The table below lists the minimum direct gap, mean nearest-neighbour distance, ionisation energy and electron affinity of 11 films that contain gallium, all calculated with PBE in VASP.

\begin{tabular}{lrrrrrr}
\hline
crystal & crystal structure & film & minimum direct gap (eV) & mean nearest-neighbour distance (Å) & ionisation energy (eV) & electron affinity (eV) \\
\hline
AlGaSbP(11-20) & – & 8 Å, Sb at the surface & 1.2 & 2.4356 & 5.1 & 3.9 \\
Ga2In3Sb4As(11-20) & R3m & 9.0 Å & 0.7 & 2.6936 & 4.6 & 3.9 \\
GaPO4(100) & I-4 & 7.5 Å & 3.0 & 1.5960 & 8.5 & 5.4 \\
Ga5AsP4(100) & Imm2 & 3.9 Å & 1.9 & 2.3224 & 5.5 & 3.7 \\
GaAlSb2(11-20) & P3m1 & 11.0 Å & 1.0 & 2.6730 & 4.8 & 3.9 \\
GaInP2(100) & Pmn2\_1 & 6.1 Å & 1.5 & 2.4054 & 5.5 & 4.3 \\
Al3Ga2Sb5(010) & Cm & 8.8 Å & 0.9 & 2.6822 & 4.7 & 4.0 \\
AlGa2P3(11-20) & P3m1 & 5.8 Å & 0.7 & 2.3578 & 5.5 & 5.0 \\
Al4GaAs5(100) & Imm2 & 6.1 Å & 0.6 & 2.4674 & 5.3 & 4.9 \\
AlGa2AsP2(11-20) & P3m1 & 5.9 Å & 0.6 & 2.3796 & 5.4 & 4.9 \\
AlGa2InAs4(11-20) & R3m & 10.3 Å & 0.9 & 2.4961 & 5.0 & 4.1 \\
\hline
\end{tabular}

The ionisation energy and the mean nearest-neighbour distance tend to move in opposite directions here. Where the ionisation energy is higher, the mean nearest-neighbour distance is usually smaller. GaInP2(100) and AlGa2AsP2(11-20) go against it. The ionisation energy of GaInP2(100) is higher than that of AlGa2AsP2(11-20) (5.5 eV and 5.4 eV), but the mean nearest-neighbour distance of GaInP2(100) is larger: 2.4054 Å compared with 2.3796 Å. The mean nearest-neighbour distance ranges from 1.5960 Å for GaPO4(100) up to 2.6936 Å for Ga2In3Sb4As(11-20).